**Calculated minimum direct gap and volume per atom of crystals of three elements**

The following table gives minimum direct gap and volume per atom for 18 crystals of three elements. Each value is a calculated one. The method is r2SCAN, and the program is the unnamed code.

```
crystal   structure  minimum direct gap (eV)  volume per atom (Å³)
Sc2GaN3      P4/mmm                      0.6                10.819
Ca2In2O5       Ima2                      1.5                14.166
BaMgF4       Cmc2_1                      8.0                14.480
Ge3TeS2       P-3m1                      0.2                21.851
Al4SbP3          Cm                      1.1                22.514
BaHgO2         R-3m                      3.1                23.834
Sc4GaN5        C2/m                      1.7                11.016
SnCO4          C2/m                      2.1                13.164
Hf3SiO8        Immm                      3.3                11.300
Mg2SnSe3      P-3m1                      1.3                22.936
Lu2YN3         Immm                      0.9                13.748
TeSeO6          R-3                      1.6                10.444
Zn2SeS        P-4m2                      2.2                21.106
Zr3HfSe8      I-42m                      1.1                24.283
ScTaO4       Cmc2_1                      4.2                12.639
MgCd2O3        P3m1                      0.7                14.745
Hf3Si3N8        P-6                      2.8                13.436
Zr3TiO8      I4/mmm                      2.1                10.554
```

Zr3HfSe8 has the largest volume per atom in the table, 24.283 Å³. TeSeO6 has the smallest, 10.444 Å³. We find no clear link between the volume per atom and the minimum direct gap here. Compare BaMgF4 and MgCd2O3. Their volume per atom is almost equal, at 14.480 Å³ and 14.745 Å³. Their minimum direct gap differs, at 8.0 eV and 0.7 eV.